The table lists the maximum zone-centre phonon frequency without LO shift and Young's modulus of 6 crystals that contain germanium, calculated with PW91 in SIESTA.

| crystal | structure | max. phonon at Γ, no LO shift (cm⁻¹) | Young's modulus (GPa) |
|---|---|---|---|
| MgGeN2 | R3m | 775.9 | 165 |
| ZrGeO4 | Cmmm | 755.8 | 252 |
| ZnGeN2 | R3m | 732.7 | 173 |
| Ge2SnC | P-6m2 | 597.6 | 123 |
| Ge5C3 | P-43m | 574.7 | 213 |
| Ti2Pt2SiGe | P-4m2 | 330.2 | 166 |

MgGeN2 has the highest maximum zone-centre phonon frequency without LO shift (775.9 cm⁻¹) and Ti2Pt2SiGe the lowest maximum zone-centre phonon frequency without LO shift (330.2 cm⁻¹). The values of maximum zone-centre phonon frequency without LO shift scatter without a clear dependence on Young's modulus. MgGeN2 and Ti2Pt2SiGe nearly match in Young's modulus (165 GPa, 166 GPa) but not in maximum zone-centre phonon frequency without LO shift (775.9 cm⁻¹, 330.2 cm⁻¹).